Volume per atom and density of crystals of space group Cm that contain oxygen from calculation

The volume per atom and density in this table belong to 11 crystals of space group Cm that contain oxygen and result from calculations with PBEsol in VASP.

```
crystal       volume per atom (Å³)  density (g/cm³)
HfSnO4                       14.26              7.0
La4B2N3O2                    14.37              6.8
NaLaZrHfO6                   13.20              6.6
MnInO3                       11.45              6.3
HfGe3O8                      11.74              6.2
MgGa2In2CdO8                 12.26              6.1
Zn2CdO3                      13.21              6.1
K3TaNb2O9                    12.78              5.4
MnZnO2                       12.10              5.2
Ga2SiGeO7                    10.86              4.9
Mg2AlGa3O8                   10.10              4.8
```

You can see a tendency for the density to be higher where the volume per atom is larger. K3TaNb2O9 does not fit this tendency: its volume per atom is larger than that of MnInO3 (12.78 Å³ against 11.45 Å³), yet its density is lower, 5.4 g/cm³ against 6.3 g/cm³. Two numbers fix the density: the mean atomic mass and the volume per atom. Dividing the first (in u) by the second (in Å³) and multiplying by 1.6605 yields g/cm³. The density is highest for HfSnO4, at 7.0 g/cm³, and lowest for Mg2AlGa3O8, at 4.8 g/cm³. If you average the density over the 3 crystals that contain gallium, you get 5.3 g/cm³. For the remaining crystals you get 6.2 g/cm³.

Keep in mind that the calculations say nothing about whether each crystal can actually be made, and some exist only on paper.